For 9 crystals of four elements, the mean nearest-neighbour distance, formation energy and density below were calculated with WC in SIESTA. Unlike the other columns, the mean atomic mass follows directly from the formula.

| crystal | structure | mean atomic mass (u) | mean nearest-neighbour distance (Å) | formation energy (eV/atom) | density (g/cm³) |
|---|---|---|---|---|---|
| Y2Si3N4O3 | P-42_1m | 31 | 1.8001 | -2.32 | 4.32 |
| Zr2HfNbS8 | C222 | 59 | 2.4806 | -1.41 | 4.61 |
| Y3InAs2Br6 | Fmmm | 84 | 2.7332 | -1.33 | 4.64 |
| Rb2AgSbI6 | P4/mmm | 116 | 3.1199 | -1.10 | 4.70 |
| LuScV2O8 | I-4m2 | 37 | 1.7890 | -3.16 | 5.11 |
| ZrTiMoSi6 | P2 | 45 | 2.5585 | -0.60 | 5.13 |
| In6SbAs2P3 | P31m | 88 | 2.6017 | -0.15 | 5.18 |
| CsRbHfF6 | P3m1 | 57 | 2.2128 | -3.71 | 5.34 |
| TiFe2BiO6 | R3 | 46 | 1.9848 | -1.76 | 6.65 |

The mean nearest-neighbour distance ranges from 1.7890 Å for LuScV2O8 to 3.1199 Å for Rb2AgSbI6. As a rule, a higher mean atomic mass goes with a larger mean nearest-neighbour distance in this table. One exception: CsRbHfF6 has a higher mean atomic mass than ZrTiMoSi6 (57 u against 45 u), while its mean nearest-neighbour distance is smaller (2.2128 Å against 2.5585 Å).

Some of these crystals exist only on paper, and calculations of this kind cannot show whether all of them can be made.